Table of crystals of space group Pmm2 with their shear modulus, transverse speed of sound and volume per atom

Below you'll find shear modulus, transverse speed of sound and volume per atom for 18 crystals of space group Pmm2. These are calculated values (PET-OMat-S, run in UPET).

| crystal | shear modulus (GPa) | transverse speed of sound (km/s) | volume per atom (Å³) |
|---|---|---|---|
| In3Cu3AgSn | 20.54 | 1.6 | 19.3 |
| NiPtSiGe | 45.28 | 2.1 | 14.2 |
| DyZrHf2 | 52.68 | 2.3 | 24.4 |
| AlGaTeS2 | 18.69 | 2.3 | 26.6 |
| AlBSbP | 22.46 | 2.3 | 19.4 |
| HfVW2Si4 | 63.70 | 2.6 | 15.3 |
| Nb3AlCuMo3 | 57.99 | 2.6 | 16.2 |
| RuMoSiGe | 61.00 | 2.6 | 14.1 |
| AlGaIn2As2P2 | 33.88 | 2.8 | 24.9 |
| TaNb3Sb2As2 | 70.23 | 2.8 | 19.7 |
| Nb3Al3Ru2 | 63.93 | 3.0 | 15.9 |
| TiTaMo2Si4 | 64.42 | 3.0 | 15.2 |
| FeCo6Pd | 89.05 | 3.1 | 11.4 |
| MnFeCo2Ni4 | 85.99 | 3.2 | 11.1 |
| Nb3Co2NiRu6 | 107.11 | 3.2 | 14.0 |
| MnFeCoNi | 103.92 | 3.4 | 10.7 |
| Si5Ge3 | 54.19 | 4.0 | 21.5 |
| NbMoN2 | 182.14 | 4.6 | 10.6 |

AlGaTeS2 has the largest volume per atom in the table (26.6 Å³), and NbMoN2 has the smallest volume per atom (10.6 Å³). Crystals with a larger volume per atom mostly have a lower shear modulus, though not in every case. It doesn't hold for TaNb3Sb2As2 and NiPtSiGe. With 19.7 Å³ against 14.2 Å³, TaNb3Sb2As2 has the larger volume per atom of the two, yet its shear modulus (70.23 GPa) is higher than that of NiPtSiGe (45.28 GPa).